Distance to the site's neighbours, change in volume per atom and maximum gap near the Fermi level for a set of point defects in crystals that contain sulfur

The table below lists the distance to the site's neighbours, change in volume per atom and maximum gap near the Fermi level of 16 point defects in crystals that contain sulfur, calculated with r2SCAN in GPAW 26.7.0.

| crystal | crystal structure | defect | mean distance to neighbours (Å) | change in volume (%) | max. gap near the Fermi level (eV) |
|---|---|---|---|---|---|
| HfS2 | I-42d | 25% Al | 2.250 | -6.553 | 1.75 |
| Cu2HgGeS4 | I-42m | Au-doped, cell of 32 atoms | 2.498 | -0.881 | 0.36 |
| GeSnTeS | R3m | 14.3% P | 2.795 | -0.576 | 0.29 |
| InAgS2 | I-42d | 25% Zn | 2.368 | -0.568 | 0.58 |
| Ga2GeS | I-42d | Si-doped, cell of 32 atoms | 2.390 | -0.258 | 1.25 |
| Cd4Se3S | P-43m | Ga-doped, cell of 32 atoms | 2.447 | -0.208 | 1.01 |
| Mg3HgSe2S2 | P3m1 | 25% As | 2.624 | -0.047 | 0.76 |
| KCrS2 | R-3m | 14.3% Sr | 3.010 | 0.357 | 1.63 |
| MgCdS2 | R-3m | In-doped, cell of 28 atoms | 2.721 | 0.655 | 1.64 |
| ZrSO | P4/nmm | Se-doped, cell of 24 atoms | 2.945 | 1.134 | 1.17 |
| ZrSn3S8 | R-3m | P-doped, cell of 24 atoms | 2.568 | 1.280 | 0.47 |
| SiS2 | I-42d | 25% As | 2.359 | 2.568 | 1.06 |
| RhSbS | P2_13 | 25% Cl | 2.618 | 2.873 | 0.74 |
| ZnS | P3m1 | 12.5% Cl | 2.673 | 4.048 | 1.02 |
| LiHS | Pmc2_1 | Sb-doped, cell of 24 atoms | 1.700 | 6.275 | 1.93 |
| LiInS2 | I-42d | 25% Sb | 2.807 | 9.632 | 0.84 |

No clear connection between the change in volume per atom and the distance to the site's neighbours can be seen in this table. The distance to the site's neighbours ranges from 1.700 Å for Sb-doped LiHS to 3.010 Å for KCrS2 with 14.3% Sr.